## Data brief: distance to the site's neighbours, substitution energy and change in volume per atom of antimony-doped crystals

The distance to the site's neighbours, substitution energy and change in volume per atom of 8 antimony-doped crystals were computed at the PET-OMat-S+D3(BJ) level with UPET 0.3.1. The table below gives the results.

| crystal | crystal structure | defect | mean distance to neighbours (Å) | substitution energy (eV) | change in volume (%) |
|---|---|---|---|---|---|
| Hf3SeS5 | P3m1 | Sb-doped, cell of 36 atoms | 2.905 | 3.34 | 1.0 |
| GaTlTeSe | P-6m2 | Sb-doped, cell of 32 atoms | 2.643 | 1.10 | -0.3 |
| Mo2TeS3 | P3m1 | Sb-doped, cell of 24 atoms | 2.782 | 0.51 | -0.1 |
| WMo2Se3S3 | Cm | Sb-doped, cell of 27 atoms | 2.750 | 1.45 | 0.6 |
| SrTiO3 | cubic perovskite | Sb-doped, cell of 35 atoms | 1.981 | 5.40 | 1.6 |
| CsAuTe | Pmma | Sb-doped, −2.4% biaxial strain in the (001) plane, cell of 24 atoms | 2.620 | 1.38 | -0.1 |
| InCuSe2 | I-42d | Sb-doped, cell of 32 atoms | 2.817 | 2.26 | 4.5 |
| SnSeS | P3m1 | Sb-doped, −1.2% biaxial strain in the (0001) plane, cell of 27 atoms | 2.896 | 1.67 | 0.9 |

A higher substitution energy tended to go with a larger change in volume per atom. An exception appeared between Sb-doped Hf3SeS5 and Sb-doped InCuSe2. The substitution energy was 3.34 eV for Sb-doped Hf3SeS5 and 2.26 eV for Sb-doped InCuSe2, but the change in volume per atom was 1.0 % and 4.5 %, so the change in volume per atom of Sb-doped Hf3SeS5 was smaller. The 3 crystals that contain tellurium had a mean change in volume per atom of -0.2 %. The others had a mean of 1.7 %. The defects were neutral, and their energies refer to atoms exchanged with the pure elements.